Density and formation energy for a set of crystals that contain lead

Calculations with PET-OMAD-S in UPET 0.3.1 provide the density and formation energy of the 13 crystals that contain lead shown in the table below.

```json
[
  {"crystal": "Cs3Sr2PbCl9 (P-3m1)", "density (g/cm³)": 3.4, "formation energy (eV/atom)": -2.0612},
  {"crystal": "Ti2SnPbS6 (P4/mmm)", "density (g/cm³)": 4.9, "formation energy (eV/atom)": -0.7813},
  {"crystal": "MgPbSe2 (P6_3mc)", "density (g/cm³)": 5.1, "formation energy (eV/atom)": -0.7162},
  {"crystal": "CdSnPbS3 (I4mm)", "density (g/cm³)": 6.4, "formation energy (eV/atom)": -0.5050},
  {"crystal": "Zn2Pb2TeSe3 (Pm)", "density (g/cm³)": 6.8, "formation energy (eV/atom)": -0.4577},
  {"crystal": "SnPbSbCl (Amm2)", "density (g/cm³)": 6.9, "formation energy (eV/atom)": -0.2426},
  {"crystal": "Si3Pb3N8 (P-6)", "density (g/cm³)": 7.1, "formation energy (eV/atom)": 0.0332},
  {"crystal": "ZnPb5SeS5 (P2)", "density (g/cm³)": 7.2, "formation energy (eV/atom)": -0.4831},
  {"crystal": "SnPb4TeS4 (R3m)", "density (g/cm³)": 7.5, "formation energy (eV/atom)": -0.4881},
  {"crystal": "Cd3Pb9Te6Se4S2 (C2/m)", "density (g/cm³)": 8.1, "formation energy (eV/atom)": -0.4226},
  {"crystal": "SnPb (R-3m)", "density (g/cm³)": 9.6, "formation energy (eV/atom)": 0.0029},
  {"crystal": "BaSrPb6 (Fm-3m)", "density (g/cm³)": 9.8, "formation energy (eV/atom)": -0.3808},
  {"crystal": "Pt2SnPb7 (Cm)", "density (g/cm³)": 12.3, "formation energy (eV/atom)": -0.1445}
]
```

The density and the formation energy rise together in most cases, though not in every pair of crystals. BaSrPb6 departs from this tendency. Its density is higher than that of Si3Pb3N8 (9.8 g/cm³ against 7.1 g/cm³), yet its formation energy is lower (-0.3808 eV/atom against 0.0332 eV/atom). The formation energy ranges from -2.0612 eV/atom for Cs3Sr2PbCl9 to 0.0332 eV/atom for Si3Pb3N8.